Below are formation energy and lattice parameter a of 7 crystals of space group P6/mmm that contain silver. None of the values is measured. They were computed in UPET with PET-OMAD-S.

```
crystal	formation energy (eV/atom)	a (Å)
CdAgC12	0.221	4.26
AgPb2	0.281	5.42
AgBi2	0.220	5.45
KYAg10	-0.021	5.53
SrAg5	-0.168	5.62
LaAg3Si2	-0.202	5.67
SrGa2Ag3	-0.272	5.73
```

The lattice parameter a and the formation energy tend to move in opposite directions. Crystals with a larger lattice parameter a mostly have a lower formation energy. AgPb2 goes against this trend. Its lattice parameter a is larger than that of CdAgC12, 5.42 Å against 4.26 Å. Yet its formation energy is higher, 0.281 eV/atom against 0.221 eV/atom. The largest lattice parameter a belongs to SrGa2Ag3, at 5.73 Å. The smallest belongs to CdAgC12, at 4.26 Å.